### Calculated density of states near the Fermi level and mean nearest-neighbour distance of crystals that contain bismuth

Below you will find 10 crystals that contain bismuth. Their density of states near the Fermi level and mean nearest-neighbour distance were computed with r2SCAN+D3(BJ) in the unnamed plane-wave code.

| crystal | structure | DOS within 0.2 eV of the Fermi level (states/eV per atom) | mean nearest-neighbour distance (Å) |
|---|---|---|---|
| BiI | zinc blende | 1.2 | 3.227 |
| BiI | P6_3/mmc | 1.1 | 3.170 |
| BiI | rock salt | 0.8 | 3.335 |
| MgHgBi | half-Heusler | 0.6 | 3.003 |
| Ga2CdBi2 | Cmmm | 0.5 | 2.854 |
| NbSi2Bi | P6_3mc | 0.4 | 2.544 |
| ScTaBi2Cl2 | P2/m | 0.4 | 2.659 |
| LiMgBi | half-Heusler | 0.2 | 2.788 |
| InBiTe2S | R3m | 0.2 | 2.909 |
| Al4BiSb3 | I4mm | 0.1 | 2.754 |

- Among these crystals, BiI (rock salt) has the largest mean nearest-neighbour distance (3.335 Å) and NbSi2Bi the smallest (2.544 Å).
- On the whole, a higher density of states near the Fermi level goes with a larger mean nearest-neighbour distance in this table. Expect some exceptions.
- The tendency does not hold for NbSi2Bi and LiMgBi. The density of states near the Fermi level of NbSi2Bi is 0.4 states/eV per atom and that of LiMgBi is 0.2 states/eV per atom, but the mean nearest-neighbour distance of NbSi2Bi (2.544 Å) is smaller than that of LiMgBi (2.788 Å).